## Density, lattice parameter a and effective electron mass of crystals of space group F-43m

We look at the density, lattice parameter a and effective electron mass of 6 crystals of space group F-43m. The numbers are calculated, not measured. The method is PBE+D3, and the program is CP2K.

| crystal | density (g/cm³) | a (Å) | electron mass (mₑ) |
|---|---|---|---|
| SnSiO4 | 2.6 | 8.1723 | 0.45 |
| Mg4SiSnO8 | 4.1 | 8.4541 | 0.32 |
| Zn4SiSnO8 | 5.8 | 8.5139 | 0.23 |
| Cd4SiSnO8 | 6.5 | 9.0572 | 0.19 |
| Li4ZnCdCl8 | 2.8 | 10.4917 | 0.41 |
| CsRbCaZnBr6 | 4.0 | 11.0097 | 0.31 |

A larger effective electron mass usually means a lower density in this table. The link is a tendency, not an exact one. Compare Mg4SiSnO8 with CsRbCaZnBr6. The effective electron mass of Mg4SiSnO8 is larger, 0.32 mₑ against 0.31 mₑ. But the density of Mg4SiSnO8 is higher, 4.1 g/cm³ against 4.0 g/cm³. The range of the density runs from 2.6 g/cm³ for SnSiO4 to 6.5 g/cm³ for Cd4SiSnO8.